We calculate the volume per atom and density of 9 crystals of two elements with PBE+D3(BJ) in the unnamed code, and the table below gives the results. Unlike the other columns, the mean atomic mass follows directly from the formula.

| crystal | structure | mean atomic mass (u) | volume per atom (Å³) | density (g/cm³) |
|---|---|---|---|---|
| Si3N4 | P-43m | 20.04 | 9.9 | 3.38 |
| TiSi | Pnma | 37.98 | 14.3 | 4.41 |
| GaP | zinc blende | 50.35 | 20.2 | 4.14 |
| AlSe4 | P4/mmm | 68.57 | 22.8 | 4.99 |
| HfO2 | P2_1/m | 70.16 | 11.7 | 9.98 |
| RbBr | CsCl type | 82.69 | 34.6 | 3.96 |
| CuI | P4/nmm | 95.22 | 25.2 | 6.29 |
| SnSe | P2_1/m | 98.84 | 28.5 | 5.75 |
| HgS | zinc blende | 116.33 | 25.9 | 7.47 |

Sorting the rows by volume per atom shows that the mean atomic mass mostly grows along with it, so a larger volume per atom tends to mean a higher mean atomic mass. The tendency does not hold for GaP and HfO2. Although GaP has the larger volume per atom of the two, 20.2 Å³ against 11.7 Å³, its mean atomic mass of 50.35 u is lower than the 70.16 u of HfO2.